## Films with (010) faces that contain silicon and their work function and density of states near the Fermi level

The following table contains calculated work function and density of states near the Fermi level for 8 films with (010) faces that contain silicon. All calculations used PBE and were run in GPAW. The crystal structures had previously been relaxed with PBEsol.

```
crystal	crystal structure	film	work function (eV)	DOS within 0.2 eV of the Fermi level (states/eV per atom)
PtIrSiGe(010)	Pmc2_1	18.2 Å	4.869	0.19
NiSi(010)	Pmmn	11.5 Å	4.888	0.35
PdSi(010)	Pnma	6.9 Å	4.624	0.37
TaWSi4(010)	Cmmm	11.9 Å	4.251	0.40
CoCuSi2(010)	Pmn2_1	10.3 Å	4.573	0.43
HfTiSi2(010)	–	8 Å, Hf at the surface	3.531	0.65
ZrTiSi2(010)	–	8 Å, Zr at the surface	3.298	0.69
TiSi(010)	–	8 Å, Ti at the surface	3.551	0.84
```

Crystals with a larger work function generally have a lower density of states near the Fermi level, although the trend is not without exceptions. NiSi(010) and PtIrSiGe(010) depart from this trend: NiSi(010) has the larger work function (4.888 eV against 4.869 eV), yet its density of states near the Fermi level is higher (0.35 states/eV per atom against 0.19 states/eV per atom). The mean work function is 3.460 eV for the 3 crystals that contain titanium and 4.641 eV for those that do not.